**Films that contain oxygen and their calculated ionisation energy, electron affinity and minimum direct gap**

This table reports calculated ionisation energy, electron affinity and minimum direct gap for 9 films that contain oxygen. The calculations used HSE06@PBE in GPAW 26.7.0. The calculations used structures previously relaxed with LDA.

| crystal | crystal structure | film | ionisation energy (eV) | electron affinity (eV) | minimum direct gap (eV) |
|---|---|---|---|---|---|
| HfSiO4(010) | Cmmm | 12.9 Å | 8.525 | 4.96 | 3.56 |
| YBiTeO2(100) | I4mm | 7.8 Å | 4.296 | 2.34 | 1.95 |
| Ga2O3(100) | C2/m | 17.7 Å | 8.313 | 4.11 | 4.21 |
| Li2HfO3(100) | C2/m | 14.0 Å | 7.159 | 1.13 | 6.37 |
| ZrO2(100) | P4_2/nmc | 5.3 Å | 5.704 | 1.39 | 4.32 |
| SrO(110) | rock salt | 3.6 Å | 4.378 | 1.19 | 3.18 |
| BaCO3(001) | Pnma | 17.7 Å | 5.494 | 0.55 | 4.94 |
| GeO2(101) | rutile | 7.2 Å | 8.820 | 5.97 | 2.85 |
| MgO(110) | zinc blende | 9.6 Å | 6.889 | 2.28 | 4.81 |

For the majority of entries, a larger electron affinity is accompanied by a smaller minimum direct gap. Comparing HfSiO4(010) with YBiTeO2(100) gives a counterexample. The electron affinity of HfSiO4(010) (4.96 eV) exceeds that of YBiTeO2(100) (2.34 eV), while the minimum direct gap of HfSiO4(010) (3.56 eV) is larger than that of YBiTeO2(100) (1.95 eV). The smallest minimum direct gap in the table is that of YBiTeO2(100) (1.95 eV), and the largest minimum direct gap is that of Li2HfO3(100) (6.37 eV).